**Calculated lattice parameter c, bulk modulus and shear modulus for crystals of space group I-42d that contain arsenic**

The table below lists the lattice parameter c, bulk modulus and shear modulus of 11 crystals of space group I-42d that contain arsenic, all calculated with r2SCAN in VASP 6.6.1.

```
crystal    c (Å)  bulk modulus (GPa)  shear modulus (GPa)
CuAsN2    8.4134               171.4                   73
BeGeAs2  10.8557                77.3                   58
BeSnAs2  11.3038                68.2                   46
AlInAs2  11.7285                66.8                   37
CdSiAs2  10.9426                68.6                   35
MgSiAs2  10.6995                66.3                   33
CdGeAs2  11.3064                61.3                   31
MgGeAs2  11.1113                60.2                   29
CdSnAs2  12.0278                55.6                   26
MgSnAs2  11.9256                53.9                   25
CdPbAs2  12.4122                49.0                   21
```

As a rule, though with exceptions, the lattice parameter c is smaller where the bulk modulus is higher. AlInAs2 and MgGeAs2 go against this. AlInAs2 has the higher bulk modulus of the two (66.8 GPa against 60.2 GPa), yet its lattice parameter c is larger: 11.7285 Å against 11.1113 Å. Down one group: MgSiAs2 10.6995 Å, MgGeAs2 11.1113 Å, MgSnAs2 11.9256 Å. The lattice parameter c increases at each step.